Computed minimum direct gaps of crystals that contain silicon

We calculated minimum direct gaps for 16 crystals that contain silicon. The runs used HSE06@PBE in GPAW. Results are in the table. The input structures had already been relaxed using r2SCAN. Note on the mass column: it is taken from the formula and was not calculated.

| crystal | structure | minimum direct gap (eV) | mean atomic mass (u) |
|---|---|---|---|
| Si10GeSn | Cm | 1.42 | 39.3 |
| MgSiO3 | Cm | 3.44 | 20.1 |
| SiGe | P3m1 | 1.10 | 50.4 |
| Si3SnO8 | Fmm2 | 5.48 | 27.6 |
| Lu2Si2O7 | Fd-3m | 7.38 | 47.1 |
| Si5GeP8 | Cc | 1.17 | 32.9 |
| SiGe | P6_3mc | 0.98 | 50.4 |
| HfSi3Ge2N8 | C2 | 3.47 | 37.1 |
| Mg4SiSnO8 | P3m1 | 4.79 | 26.6 |
| RuSi | P2_13 | 0.46 | 64.6 |
| ZrSi3O8 | Fmm2 | 6.55 | 25.3 |
| Si3GeO8 | C2 | 6.83 | 23.7 |
| Si3Ge2Sn | P3m1 | 0.80 | 58.0 |
| CsAlSiO4 | P6_3 | 6.51 | 36.0 |
| SiGe2 | P3m1 | 1.37 | 57.8 |
| Si3SnO8 | Cmmm | 5.50 | 27.6 |

Crystals with a larger minimum direct gap mostly have a lower mean atomic mass. Compare Lu2Si2O7 and MgSiO3. Minimum direct gap: 7.38 eV and 3.44 eV. Mean atomic mass: 47.1 u and 20.1 u. So Lu2Si2O7 has the larger minimum direct gap but the higher mean atomic mass. The minimum direct gap of Lu2Si2O7 is the largest in the set (7.38 eV). The minimum direct gap of RuSi is the smallest (0.46 eV).